The following table reports calculated band gap and volume per atom for 8 crystals that contain sulfur. The calculations were made with LDA+SOC, and VASP was used throughout. It should be understood that the mean atomic mass follows from the formula and is not a calculated result.

| crystal | structure | mean atomic mass (u) | band gap (eV) | volume per atom (Å³) |
|---|---|---|---|---|
| Li2S | antifluorite | 15.3 | 3.1 | 14.559 |
| GeS2 | P4_2/nmc | 45.6 | 1.0 | 20.757 |
| PbS2 | P4_2/nmc | 90.4 | 0.0 | 24.445 |
| SnS2 | P4_2/nmc | 60.9 | 0.7 | 23.986 |
| SnS2 | CdI2 type | 60.9 | 1.0 | 21.743 |
| HfS2 | CdI2 type | 80.9 | 0.6 | 20.705 |
| SnS | rock salt | 75.4 | 0.2 | 23.097 |
| SiS2 | P4_2/nmc | 30.7 | 1.3 | 19.800 |

The band gap generally decreases as the mean atomic mass increases. Where the mean atomic mass is higher, the band gap is for the most part smaller. The tendency does not hold for HfS2 and SnS. With a mean atomic mass of 80.9 u, HfS2 lies above SnS at 75.4 u, yet the band gap of HfS2 is larger, with 0.6 eV against 0.2 eV. The values of band gap lie between 0.0 eV, found for PbS2, and 3.1 eV, found for Li2S. In the series SiS2 1.3 eV, GeS2 1.0 eV, SnS2 (P4_2/nmc) 0.7 eV, PbS2 0.0 eV, only one element changes, descending one group of the periodic table, and the band gap decreases at each step.